Calculated effective hole mass and effective electron mass for crystals of three elements

Listed are 15 crystals of three elements with their effective hole mass and effective electron mass, all calculated with PBEsol as implemented in VASP 6.6.1.

```
crystal            hole mass (mₑ)  electron mass (mₑ)
Ga2TeSe2 (P1)                 0.3                 0.1
ZrTiO4 (C2)                   1.3                 1.2
K5SnAs3 (P2_1/c)              0.4                 0.1
Cd5Se4S (I-4m2)               0.2                 0.1
Mg5HgTe6 (Cm)                 0.3                 0.2
Mg3BiH3 (Pm-3m)               0.5                 0.2
ZnCd3S4 (P-43m)               0.3                 0.1
Sr3Sn2O7 (I4/mmm)             1.3                 0.3
Al6Sb5As (Pm)                 0.2                 0.1
Lu3TaO7 (C222_1)              1.7                 1.3
Ga5As3P2 (Imm2)               0.1                 0.1
Zr2SiN4 (Imma)                0.6                 0.4
Al2SbAs (Pmm2)                0.3                 0.2
K2GeAs2 (Ibam)                0.9                 1.1
LiAsSe2 (R3m)                 0.4                 0.2
```

Among these crystals, the largest effective hole mass belongs to Lu3TaO7 and the smallest effective hole mass to Ga5As3P2. As a rule, though not strictly, effective hole masses and effective electron masses rise together in this table. K5SnAs3 and Mg5HgTe6 go against this tendency: K5SnAs3 has the larger effective hole mass (0.4 mₑ against 0.3 mₑ), yet its effective electron mass is smaller (0.1 mₑ against 0.2 mₑ).